# Calculated band gaps for crystals that contain caesium

The table below lists the band gaps of 12 crystals that contain caesium, which I calculated with LDA in VASP 6.6.1. The geometries come from an earlier relaxation with r2SCAN. Mean atomic mass is fixed by the formula, so it is not a result of these calculations.

| crystal | structure | mean atomic mass (u) | band gap (eV) |
|---|---|---|---|
| CsS2O6 | Fd-3m | 32.56 | 0.000 |
| CsRbZrCl6 | F-43m | 58.03 | 3.485 |
| Cs2NaLaCl6 | P4/mmm | 64.04 | 3.647 |
| CsAgCl2 | Cmcm | 77.92 | 2.039 |
| CsNaGe2Br6 | Pm | 78.06 | 2.815 |
| CsRbPdBr5Cl | Imm2 | 84.42 | 0.462 |
| Cs2SeBr6 | Fm-3m | 91.58 | 1.699 |
| CsRbPdIBr5 | Imm2 | 94.58 | 0.202 |
| Cs3ZnBr5 | I4/mcm | 95.96 | 3.441 |
| CsCdBr3 | P6_3/mmc | 97.01 | 2.653 |
| CsCdBr3 | cubic perovskite | 97.01 | 0.498 |
| CsI3 | Pnma | 128.40 | 1.788 |

Within this table, the band gap does not follow the mean atomic mass in either direction.